Listed below are 6 point defects in crystals that contain silicon with their maximum gap near the Fermi level and maximum atomic spin moment. All values were computed with revPBE using Quantum ESPRESSO 7.5. The geometries come from an earlier relaxation with PBE.

```
crystal,crystal structure,defect,max. gap near the Fermi level (eV),max. spin moment of an atom (μB)
SnSiO4,C222_1,"Sb-doped, cell of 24 atoms",1.4,0.202
Si3Ge3N8,P31c,"N vacancy (next to 3 Si), cell of 27 atoms",2.2,0.050
SiGeN2O,Cm,25% Bi,2.4,0.253
SiC2N4,Pn-3m,"Al-doped, cell of 28 atoms",3.1,0.180
Si3GeO8,C2,12.5% N,3.2,0.556
Mg4SiGeO8,P3m1,"Mg vacancy (site 2 of 2), cell of 27 atoms",3.7,0.279
```

Where the maximum atomic spin moment is larger, the maximum gap near the Fermi level is mostly larger too. Sb-doped SnSiO4 and the N vacancy in Si3Ge3N8 depart from this. Sb-doped SnSiO4 has the larger maximum atomic spin moment (0.202 μB against 0.050 μB), yet its maximum gap near the Fermi level is smaller (1.4 eV against 2.2 eV). Of all entries, Si3GeO8 with 12.5% N has the largest maximum atomic spin moment, at 0.556 μB. The N vacancy in Si3Ge3N8 has the smallest, at 0.050 μB. The 3 crystals that contain nitrogen have a mean maximum atomic spin moment of 0.161 μB, against 0.346 μB for the others.